Calculated band gap and effective electron mass of crystals of four elements

The band gap and effective electron mass shown here for 10 crystals of four elements come from PBEsol calculations run in PySCF. These calculations start from structures that were relaxed with PBE beforehand.

\begin{tabular}{lrr}
\hline
crystal & band gap (eV) & electron mass (mₑ) \\
\hline
Zn2CdHgS4 (P3m1) & 0.53 & 0.08 \\
Ca2CdHgS4 (P3m1) & 0.78 & 0.13 \\
Sr2TiPbO6 (P4/mmm) & 0.36 & 0.17 \\
Ge3SnTe2S2 (Pm) & 0.55 & 0.17 \\
SrSn2PbO6 (P4/mmm) & 0.75 & 0.19 \\
Al5SbAs3P (Imm2) & 1.00 & 0.20 \\
Sc2Al3In3N8 (Cmm2) & 1.50 & 0.24 \\
ZrHfSn2O8 (Cmm2) & 2.31 & 0.41 \\
YScInN3 (P3m1) & 1.10 & 0.46 \\
Cs2KScH6 (Fm-3m) & 2.57 & 0.67 \\
\hline
\end{tabular}

At 2.57 eV, the band gap of Cs2KScH6 is the largest band gap here. The smallest band gap is that of Sr2TiPbO6, at 0.36 eV. The band gap and the effective electron mass mostly move together, so a larger band gap usually means a larger effective electron mass. Ca2CdHgS4 doesn't follow this tendency: its band gap is larger than that of Sr2TiPbO6 (0.78 eV against 0.36 eV), yet its effective electron mass is smaller (0.13 mₑ against 0.17 mₑ). The 3 crystals that contain scandium have a mean band gap of 1.72 eV, the others one of 0.90 eV.